Below are calculated values of the distance to the site's neighbours, change in volume per atom and density of states near the Fermi level for 12 gallium-doped crystals. The method is LDA, and the program is CP2K.

```json
[
  {"crystal": "Si4Ge5Sn", "crystal structure": "R3m", "defect": "Ga-doped, cell of 40 atoms", "mean distance to neighbours (Å)": 2.40, "change in volume (%)": 0.252, "DOS within 0.4 eV of the Fermi level (states/eV per atom)": 0.09},
  {"crystal": "SiGeSn2", "crystal structure": "P3m1", "defect": "Ga-doped, cell of 32 atoms", "mean distance to neighbours (Å)": 2.52, "change in volume (%)": 0.236, "DOS within 0.4 eV of the Fermi level (states/eV per atom)": 0.13},
  {"crystal": "Ge", "crystal structure": "diamond", "defect": "Ga-doped, cell of 32 atoms", "mean distance to neighbours (Å)": 2.40, "change in volume (%)": 0.137, "DOS within 0.4 eV of the Fermi level (states/eV per atom)": 0.14},
  {"crystal": "Si3Ge4C", "crystal structure": "P3m1", "defect": "Ga-doped, cell of 32 atoms", "mean distance to neighbours (Å)": 2.31, "change in volume (%)": 0.016, "DOS within 0.4 eV of the Fermi level (states/eV per atom)": 0.11},
  {"crystal": "CdSnSe2", "crystal structure": "P4/mmm", "defect": "Ga-doped, cell of 32 atoms", "mean distance to neighbours (Å)": 2.93, "change in volume (%)": -0.119, "DOS within 0.4 eV of the Fermi level (states/eV per atom)": 0.20},
  {"crystal": "NaAlSi", "crystal structure": "P4/nmm", "defect": "Ga-doped, cell of 24 atoms", "mean distance to neighbours (Å)": 2.60, "change in volume (%)": -0.137, "DOS within 0.4 eV of the Fermi level (states/eV per atom)": 0.18},
  {"crystal": "GeSb2Te4", "crystal structure": "R-3m", "defect": "Ga-doped, cell of 28 atoms", "mean distance to neighbours (Å)": 2.90, "change in volume (%)": -0.331, "DOS within 0.4 eV of the Fermi level (states/eV per atom)": 0.47},
  {"crystal": "SnSb2Te2Se2", "crystal structure": "R-3m", "defect": "Ga-doped, cell of 28 atoms", "mean distance to neighbours (Å)": 2.77, "change in volume (%)": -1.505, "DOS within 0.4 eV of the Fermi level (states/eV per atom)": 0.40},
  {"crystal": "TiSnSe4", "crystal structure": "P2/m", "defect": "Ga-doped, cell of 24 atoms", "mean distance to neighbours (Å)": 2.59, "change in volume (%)": -1.865, "DOS within 0.4 eV of the Fermi level (states/eV per atom)": 0.37},
  {"crystal": "SiGe3Sn2", "crystal structure": "P3m1", "defect": "Ga-doped, cell of 24 atoms", "mean distance to neighbours (Å)": 2.41, "change in volume (%)": -1.945, "DOS within 0.4 eV of the Fermi level (states/eV per atom)": 0.14},
  {"crystal": "Ge4SnC", "crystal structure": "P3m1", "defect": "Ga-doped, cell of 24 atoms", "mean distance to neighbours (Å)": 2.37, "change in volume (%)": -2.562, "DOS within 0.4 eV of the Fermi level (states/eV per atom)": 0.15},
  {"crystal": "Mg4InSb", "crystal structure": "R-3m", "defect": "Ga-doped, cell of 24 atoms", "mean distance to neighbours (Å)": 2.79, "change in volume (%)": -2.690, "DOS within 0.4 eV of the Fermi level (states/eV per atom)": 0.22}
]
```

At the top of the range in distance to the site's neighbours stands Ga-doped CdSnSe2, with 2.93 Å. At the bottom stands Ga-doped Si3Ge4C, with 2.31 Å. The distance to the site's neighbours and the density of states near the Fermi level tend to rise together. Where the distance to the site's neighbours is larger, the density of states near the Fermi level is mostly higher too. Compare Ga-doped SiGeSn2 with Ga-doped Ge4SnC. The distance to the site's neighbours is larger for Ga-doped SiGeSn2 (2.52 Å) than for Ga-doped Ge4SnC (2.37 Å). Still, the density of states near the Fermi level of Ga-doped SiGeSn2 is lower, at 0.13 states/eV per atom against 0.15 states/eV per atom.